## Crystals with the rock-salt structure: lattice parameter a, density and longitudinal speed of sound

Below are lattice parameter a, density and longitudinal speed of sound for 8 crystals with the rock-salt structure. The values were computed with PBE, using SIESTA.

| crystal | a (Å) | density (g/cm³) | longitudinal speed of sound (km/s) |
|---|---|---|---|
| YBi | 6.327 | 7.814 | 3.5 |
| LaBi | 6.663 | 7.812 | 3.3 |
| NbC | 4.491 | 7.694 | 8.7 |
| TiAs | 5.218 | 5.741 | 5.8 |
| ScSb | 5.896 | 5.403 | 4.6 |
| YP | 5.669 | 4.370 | 6.2 |
| TiP | 5.000 | 4.189 | 7.6 |
| LiH | 4.028 | 0.808 | 10.8 |

As a tendency, density is lower in crystals whose longitudinal speed of sound is higher. One exception: NbC, with longitudinal speed of sound 8.7 km/s, has a density of 7.694 g/cm³, while ScSb, with longitudinal speed of sound 4.6 km/s, has 5.403 g/cm³. So NbC has the higher longitudinal speed of sound but its density is higher. Density: maximum 7.814 g/cm³ (YBi), minimum 0.808 g/cm³ (LiH).